# Calculated density of states near the Fermi level and net spin moment per atom of crystals that contain titanium

For 6 crystals that contain titanium, the density of states near the Fermi level and net spin moment per atom were calculated with BEEF-vdW using VASP, and the results are collected in the following table.

| crystal | structure | DOS within 0.2 eV of the Fermi level (states/eV per atom) | net moment per atom (μB) |
|---|---|---|---|
| TiCu3 | Cu3Au type | 1.391 | 0.4 |
| Ti3Co4 | I4/mmm | 1.058 | 0.7 |
| Ti2FeCoSb2 | R3m | 0.878 | 0.2 |
| TiAlCu | Imma | 0.727 | 0.4 |
| Ti2MnCoSb2 | R3m | 0.575 | 0.3 |
| Ti3Cu4 | I4/mmm | 0.508 | 0.1 |

The density of states near the Fermi level and the net spin moment per atom tend to rise together: most crystals with a higher density of states near the Fermi level also have a larger net spin moment per atom. The comparison of TiCu3 with Ti3Co4 runs against this pattern. Although TiCu3 has a higher density of states near the Fermi level (1.391 states/eV per atom versus 1.058 states/eV per atom), its net spin moment per atom of 0.4 μB is smaller than that of Ti3Co4 (0.7 μB). In this set, TiCu3 stands at the top in density of states near the Fermi level, with 1.391 states/eV per atom, and Ti3Cu4 at the bottom, with 0.508 states/eV per atom.